### Crystals that contain phosphorus and their mean nearest-neighbour distance and maximum zone-centre phonon frequency without LO shift

We calculated the mean nearest-neighbour distance and maximum zone-centre phonon frequency without LO shift of 13 crystals that contain phosphorus with MACE-MPA-0. The runs were done in MACE 0.3.16. The table shows the results. The column for mean atomic mass follows directly from each formula.

| crystal | structure | mean atomic mass (u) | mean nearest-neighbour distance (Å) | max. phonon at Γ, no LO shift (cm⁻¹) |
|---|---|---|---|---|
| BaNi2AsP | P4mm | 72.1 | 2.51 | 307 |
| Ta2Cu2P3Cl3 | Amm2 | 68.8 | 2.40 | 332 |
| Cu4SiP10 | R3m | 39.5 | 2.23 | 412 |
| Al3Sb2AsP4 | R3m | 52.3 | 2.44 | 402 |
| TaVP2 | Imm2 | 73.5 | 2.42 | 382 |
| NaSnP | P4/nmm | 57.6 | 2.79 | 250 |
| Al6GaAs6P | R3m | 50.9 | 2.45 | 378 |
| Cr3SnP | P-42_1m | 61.1 | 2.34 | 345 |
| GaSbP2 | P-4m2 | 63.4 | 2.46 | 262 |
| Al5BP3N3 | Cm | 23.4 | 1.96 | 721 |
| NbP | WC type | 61.9 | 2.52 | 260 |
| Cs4ZnAsP | R3m | 100.4 | 3.03 | 381 |
| ZnSnAsP | R3m | 72.5 | 2.49 | 315 |

The mean nearest-neighbour distance and the maximum zone-centre phonon frequency without LO shift tend to move in opposite directions. A larger mean nearest-neighbour distance mostly goes with a lower maximum zone-centre phonon frequency without LO shift. Compare Cs4ZnAsP and GaSbP2. Cs4ZnAsP has a larger mean nearest-neighbour distance, 3.03 Å against 2.46 Å. Yet its maximum zone-centre phonon frequency without LO shift is higher, 381 cm⁻¹ against 262 cm⁻¹. Compare also Al3Sb2AsP4 with Cr3SnP. Al3Sb2AsP4 has the larger mean nearest-neighbour distance of the two (2.44 Å and 2.34 Å). Even so, the maximum zone-centre phonon frequency without LO shift of Al3Sb2AsP4 is higher: 402 cm⁻¹, against 345 cm⁻¹ for Cr3SnP. The mean nearest-neighbour distance is largest for Cs4ZnAsP (3.03 Å) and smallest for Al5BP3N3 (1.96 Å).